## Calculated Sommerfeld coefficient, quasiparticle mass enhancement and maximum lasting d-shell moment for crystals of space group F-43m

Table of Sommerfeld coefficient, quasiparticle mass enhancement and maximum lasting d-shell moment, calculated with PBEsol+DMFT in w2dynamics, covering 12 crystals of space group F-43m. Before these runs the structures were relaxed with a different method, r2SCAN. The DMFT results are for the paramagnetic state at 600 K.

| crystal | Sommerfeld coefficient γ (mJ/(K²·mol of atoms)) | mass enhancement | max. lasting moment of a d shell (μB) |
|---|---|---|---|
| TiNbCo4 | 6.154 | 1.43 | 0.28 |
| ZrNi4Sn | 3.631 | 1.44 | 0.11 |
| ZrInNi4 | 3.072 | 1.42 | 0.09 |
| TiCu4Ir | 2.604 | 1.08 | 0.19 |
| BaSrHfNbO6 | 1.062 | 1.40 | 0.37 |
| BaSrZrNbO6 | 0.879 | 1.26 | 0.27 |
| LiCoIrSi | 0.867 | 1.27 | 0.11 |
| BaSrTiNbO6 | 0.848 | 1.24 | 0.14 |
| Li2AlRh | 0.767 | 1.04 | 0.04 |
| TiCu4Pt | 0.676 | 1.05 | 0.12 |
| TiTaIrMo | 0.629 | 1.06 | 0.02 |
| HfInIrRu | 0.257 | 1.10 | 0.03 |

Range of Sommerfeld coefficient: from 0.257 mJ/(K²·mol of atoms) for HfInIrRu up to 6.154 mJ/(K²·mol of atoms) for TiNbCo4. The quasiparticle mass enhancement broadly follows the Sommerfeld coefficient: a larger Sommerfeld coefficient usually comes with a larger quasiparticle mass enhancement. Against the trend, TiCu4Ir has a quasiparticle mass enhancement of 1.08, smaller than the 1.27 of LiCoIrSi, even though its Sommerfeld coefficient of 2.604 mJ/(K²·mol of atoms) is larger than the 0.867 mJ/(K²·mol of atoms) of LiCoIrSi. Li2AlRh and HfInIrRu also go against the trend. Li2AlRh has the larger Sommerfeld coefficient (0.767 mJ/(K²·mol of atoms) against 0.257 mJ/(K²·mol of atoms)), yet its quasiparticle mass enhancement is smaller (1.04 against 1.10). In the series BaSrTiNbO6 0.848 mJ/(K²·mol of atoms), BaSrZrNbO6 0.879 mJ/(K²·mol of atoms), BaSrHfNbO6 1.062 mJ/(K²·mol of atoms), where a single element is exchanged down its group, each step increases the Sommerfeld coefficient.